## Results for point defects in crystals that contain selenium: density of states near the Fermi level, maximum atomic spin moment and substitution energy

For each of 10 point defects in crystals that contain selenium, the table lists the density of states near the Fermi level, maximum atomic spin moment and substitution energy. These are computed values, obtained with rVV10 as implemented in the unnamed plane-wave code.

| crystal | crystal structure | defect | DOS within 0.4 eV of the Fermi level (states/eV per atom) | max. spin moment of an atom (μB) | substitution energy (eV) |
|---|---|---|---|---|---|
| TiSe2 | CdI2 type | Mn-doped, cell of 27 atoms | 0.40 | 2.84 | 2.1 |
| TaWSe3S | P3m1 | Fe-doped, cell of 24 atoms | 0.51 | 1.89 | 2.0 |
| Hf5Te3Se7 | P3m1 | V-doped, cell of 45 atoms | 0.25 | 1.64 | 1.9 |
| TaMnTe2Se2 | P-6m2 | Pb-doped, cell of 24 atoms | 0.65 | 2.73 | 1.8 |
| NbWSe4 | P-6m2 | Fe-doped, cell of 24 atoms | 0.54 | 1.65 | 1.6 |
| VSe2 | CdI2 type | Sb-doped, cell of 27 atoms | 0.69 | 1.09 | 1.1 |
| PtSnSe4 | P-3m1 | Cr-doped, cell of 24 atoms | 0.30 | 2.71 | 0.2 |
| TaMo4Se10 | P1 | V-doped, cell of 30 atoms | 0.39 | 0.52 | −0.1 |
| Pt5Se8S2 | Cm | V-doped, cell of 30 atoms | 0.30 | 1.37 | −0.4 |
| VWTe2Se2 | P-6m2 | S-doped, cell of 24 atoms | 0.33 | 0.86 | −0.5 |

There is a tendency for the maximum atomic spin moment to be larger when the substitution energy is higher. The tendency does not hold for V-doped Hf5Te3Se7 and Cr-doped PtSnSe4. With 1.9 eV against 0.2 eV, V-doped Hf5Te3Se7 has the higher substitution energy, but with 1.64 μB against 2.71 μB, its maximum atomic spin moment is smaller. Of the crystals in the table, Mn-doped TiSe2 has the largest maximum atomic spin moment (2.84 μB) and V-doped TaMo4Se10 the smallest (0.52 μB).

All defects considered here are neutral. Their energies refer to atoms exchanged with the pure elements.